Table of effective electron mass, volume per atom and density for crystals that contain silicon

Using GPAW 26.7.0 at the PBE level, we calculated the effective electron mass, volume per atom and density of 9 crystals that contain silicon. The results are tabulated below. The mean atomic mass column is taken from the formula rather than from the calculations.

| crystal | structure | electron mass (mₑ) | volume per atom (Å³) | mean atomic mass (u) | density (g/cm³) |
|---|---|---|---|---|---|
| Zr2TiSiO8 | I-4 | 2.4 | 10.513 | 32.20 | 5.09 |
| TiNiSi | half-Heusler | 0.9 | 14.458 | 44.88 | 5.15 |
| HfSiSnO6 | P2 | 0.8 | 20.549 | 46.81 | 3.78 |
| ZrSi2GeO8 | P3 | 0.8 | 19.309 | 29.00 | 2.49 |
| SiGeN2O | Cm | 0.4 | 13.205 | 28.95 | 3.64 |
| SiO2 | P4_2/mnm | 0.4 | 8.138 | 20.03 | 4.09 |
| Sr2Si2GeO8 | P4bm | 0.4 | 13.747 | 33.23 | 4.01 |
| Si5C3 | C2/c | 0.3 | 12.951 | 22.06 | 2.83 |
| SiGe | wurtzite | 0.1 | 22.070 | 50.36 | 3.79 |

At 22.070 Å³, the volume per atom of SiGe is the largest in the set. At the other end, SiO2 has a volume per atom of 8.138 Å³. Sorting the table by mean atomic mass shows the volume per atom generally increasing as well, with some exceptions. The tendency does not hold for Zr2TiSiO8 and SiGeN2O. The mean atomic mass is 32.20 u for Zr2TiSiO8 and 28.95 u for SiGeN2O, while the volume per atom is 10.513 Å³ and 13.205 Å³ respectively, so the volume per atom of Zr2TiSiO8 is smaller. Although the mean atomic mass of ZrSi2GeO8 (29.00 u) is close to that of SiGeN2O (28.95 u), their volume per atom differs markedly: 19.309 Å³ against 13.205 Å³.